### Results for crystals of space group Pm: formation energy and density of states near the Fermi level

Below are 8 crystals of space group Pm. Their formation energy and density of states near the Fermi level come from calculations with PBEsol, run in VASP 6.6.1. Unlike the other columns, the mean atomic mass was not computed. It is simply read off from the formula.

| crystal | formation energy (eV/atom) | mean atomic mass (u) | DOS within 0.2 eV of the Fermi level (states/eV per atom) |
|---|---|---|---|
| TiPt3Si4 | -0.676 | 93.18 | 0.6 |
| Ni2Ru2Si3Ge | -0.532 | 59.55 | 0.4 |
| Ti3Al2Ni3 | -0.425 | 46.71 | 0.9 |
| Ta3IrSi4 | -0.402 | 105.93 | 0.4 |
| InAg3Au2Sn2 | -0.091 | 133.72 | 0.3 |
| Ag2AuSn | -0.080 | 132.85 | 0.3 |
| Cu3AgPt2 | -0.059 | 114.78 | 0.4 |
| TaW5Mo2 | -0.047 | 161.51 | 0.4 |

On the whole, a higher formation energy goes with a higher mean atomic mass in this table. A few crystals may not follow this. Not every pair fits. Compare Ti3Al2Ni3 (formation energy -0.425 eV/atom, mean atomic mass 46.71 u) with TiPt3Si4 (formation energy -0.676 eV/atom, mean atomic mass 93.18 u). The formation energy is higher for Ti3Al2Ni3, and yet the mean atomic mass is lower.

The highest formation energy in this set belongs to TaW5Mo2, and the lowest formation energy belongs to TiPt3Si4. Their values are -0.047 eV/atom and -0.676 eV/atom. Of the crystals in the table, 3 contain silicon. These have a mean formation energy of -0.537 eV/atom. The other crystals have a mean of -0.140 eV/atom.